Crystals that contain ruthenium: calculated Fermi velocity, net spin moment per atom and density of states near the Fermi level

The following table reports calculated values of the Fermi velocity, net spin moment per atom and density of states near the Fermi level for 7 crystals that contain ruthenium, obtained at the r2SCAN level in the unnamed code. The geometries entering these calculations stem from an earlier relaxation with PBEsol.

| crystal | mean Fermi velocity (×10⁵ m/s) | net moment per atom (μB) | DOS within 0.2 eV of the Fermi level (states/eV per atom) |
|---|---|---|---|
| CuRu3 (Cu3Au type) | 4.7 | 0.770 | 0.89 |
| CoCu2Ru (P3m1) | 4.3 | 0.552 | 0.65 |
| CoRu (CsCl type) | 4.1 | 1.732 | 1.24 |
| CoRu (R-3m) | 4.1 | 1.093 | 1.25 |
| Ta2CoRu (P4/mmm) | 3.8 | 0.535 | 0.55 |
| CoRu2Sn (Heusler) | 3.7 | 0.989 | 0.77 |
| Fe2NiRu (P4/mmm) | 2.1 | 1.875 | 1.21 |

Ta2CoRu has the smallest net spin moment per atom in the table, 0.535 μB, whereas that of Fe2NiRu, 1.875 μB, is the largest. The data suggest that the density of states near the Fermi level is generally higher in crystals whose net spin moment per atom is larger. One pair that goes against it is Fe2NiRu and CoRu (R-3m). Although Fe2NiRu has the larger net spin moment per atom, 1.875 μB compared with 1.093 μB, its density of states near the Fermi level of 1.21 states/eV per atom is lower than the 1.25 states/eV per atom of CoRu (R-3m).